### Crystals of space group I-42d: calculated mean nearest-neighbour distance and formation energy

Below we give the mean nearest-neighbour distance and formation energy for 7 crystals of space group I-42d, as calculated with PBE+D3(BJ) in SIESTA 5.4.2. The mean atomic mass column reflects the composition only and is not a result of the calculations.

```
crystal  mean nearest-neighbour distance (Å)  mean atomic mass (u)  formation energy (eV/atom)
MgZnO2                                 1.962                  30.4                      −2.056
CaGeN2                                 2.024                  35.2                      −0.899
SiS2                                   2.155                  30.7                      −0.863
AlAgS2                                 2.337                  49.7                      −0.824
AlCuSe2                                2.419                  62.1                      −0.527
SnS2                                   2.449                  60.9                      −0.444
AlAgSe2                                2.471                  73.2                      −0.544
```

A higher formation energy mostly goes with a larger mean nearest-neighbour distance in this set. One exception is AlCuSe2: its formation energy is higher than that of AlAgSe2 (−0.527 eV/atom against −0.544 eV/atom), yet its mean nearest-neighbour distance is smaller (2.419 Å against 2.471 Å). SnS2 has the highest formation energy in the table (−0.444 eV/atom), and MgZnO2 has the lowest formation energy (−2.056 eV/atom).